The table lists width of the top valence band and shortest interatomic distance for 14 crystals of two elements, calculated with PBE+D3(BJ) in the unnamed code. The mean atomic mass depends only on the formula of a crystal and is therefore not part of the calculated results.

| crystal | structure | top valence band width (eV) | shortest distance (Å) | mean atomic mass (u) |
|---|---|---|---|---|
| BN | P6_3/mmc | 3.21 | 1.45 | 12.4 |
| LaI3 | Cmcm | 0.88 | 3.18 | 129.9 |
| MgI2 | CdI2 type | 1.30 | 2.91 | 92.7 |
| MoS2 | P6_3/mmc | 1.69 | 2.40 | 53.4 |
| SnSe2 | CdI2 type | 1.99 | 2.73 | 92.2 |
| Li2O | P-3m1 | 1.37 | 1.89 | 10.0 |
| WSe2 | P6_3/mmc | 1.52 | 2.53 | 113.9 |
| GeSe | GeS type | 1.54 | 2.58 | 75.8 |
| SnS | GeS type | 1.79 | 2.64 | 75.4 |
| WS2 | P6_3/mmc | 1.86 | 2.41 | 82.7 |
| WSe2 | 2H-MoS2 type | 1.52 | 2.53 | 113.9 |
| MoSe2 | 2H-MoS2 type | 1.39 | 2.53 | 84.6 |
| BaH2 | P-3m1 | 3.01 | 2.50 | 46.4 |
| CeO2 | CdI2 type | 0.51 | 2.27 | 57.4 |

The shortest interatomic distance ranges from 1.45 Å for BN to 3.18 Å for LaI3. There is a general tendency for a larger shortest interatomic distance to go with a higher mean atomic mass.

The comparison of SnS with WSe2 (P6_3/mmc) runs against the tendency: the shortest interatomic distance of SnS is larger (2.64 Å against 2.53 Å), whereas its mean atomic mass is lower (75.4 u against 113.9 u). For WSe2 (2H-MoS2 type) and BaH2, the shortest interatomic distance is nearly equal (2.53 Å against 2.50 Å), whereas the mean atomic mass differs markedly (113.9 u against 46.4 u).